We calculated formation energy, band gap on the k-point mesh, volume per atom and net spin moment per atom for 13 crystals that contain manganese with PBE+U in VASP, and the results are collected in the table below. A gap below 0.1 eV counts as zero.

```
crystal              formation energy (eV/atom)  gap on the k-point mesh (eV)  volume per atom (Å³)  net moment per atom (μB)
CsMnSe2O8 (C2)                           -1.495                          1.09                  18.9                       0.0
Mn2PtO6 (P4_2/mnm)                       -1.513                          0.00                  10.4                       0.7
Cs3Mn2O4 (Fddd)                          -1.619                          0.00                  20.7                       1.0
Mn6FeO8 (C2/m)                           -1.682                          0.00                  14.6                       1.3
GdMn4Cu3O12 (Im-3)                       -1.836                          0.00                  10.2                       0.4
SrMnSn2O7 (Ama2)                         -2.101                          0.93                  16.2                       0.3
Li2MnC2O6 (P2_1/c)                       -2.109                          3.83                  13.7                       0.0
V2MnIn3O9 (Ama2)                         -2.146                          1.07                  12.6                       0.0
MnPdP2O7 (C2/c)                          -2.262                          1.40                  14.2                       0.5
Ba3MnIrO6 (R-3c)                         -2.432                          0.00                  15.9                       0.4
MnZn2FeF10 (P2_1/c)                      -2.640                          2.29                  13.2                       0.0
Ba2MnO3F (P4/nmm)                        -2.952                          0.00                  16.2                       0.6
RbKMnF4 (P4/mmm)                         -3.004                          3.64                  18.0                       0.0
```

Sorting by band gap on the k-point mesh mostly sorts by net spin moment per atom in reverse: crystals with a larger band gap on the k-point mesh generally show a smaller net spin moment per atom. MnPdP2O7 goes against this: its band gap on the k-point mesh is larger than that of SrMnSn2O7 (1.40 eV against 0.93 eV), yet its net spin moment per atom is larger (0.5 μB against 0.3 μB).